### Calculated values of elastic constant C12, elastic constant C33 and elastic constant C13 across crystals of space group P3m1

We compute the elastic constant C12, elastic constant C33 and elastic constant C13 of 17 crystals of space group P3m1 with SevenNet-l3i5, using SevenNet 0.13.0, and collect the results in the table below.

```
crystal      C12 (GPa)  C33 (GPa)  C13 (GPa)
SrZn2CO            732        154      42.03
CoIrRu             260        419     106.13
Zr3VMo2N6          223        576     225.88
WSiC2              207        463     158.64
Zr4TaV3C4N4        164        566     166.26
MoSi2C3            151        358     144.51
Ta2VWP4            130        450     176.61
TiTa3Al2C2         121        280     122.41
Al7Co4Rh3          111        258     118.81
Si5GeSnC5           98        312     109.07
LiBS2               91        138      20.88
Si2Sn3C3            87         81      21.28
BaTiTe3             62         34      32.45
MnCd2SeS2           46         85      38.55
Mn4Hg2TeSe5         44         49      34.84
ZnSnTeSe            22         46      14.71
ZnPbTe2             20         54      19.25
```

A higher elastic constant C33 mostly goes with a higher elastic constant C13 in this set. One exception is CoIrRu: its elastic constant C33 is higher than that of TiTa3Al2C2 (419 GPa against 280 GPa), yet its elastic constant C13 is lower (106.13 GPa against 122.41 GPa). We split the table into the 3 crystals that contain vanadium and the others. Their mean elastic constant C13 is 189.58 GPa and 70.25 GPa, respectively.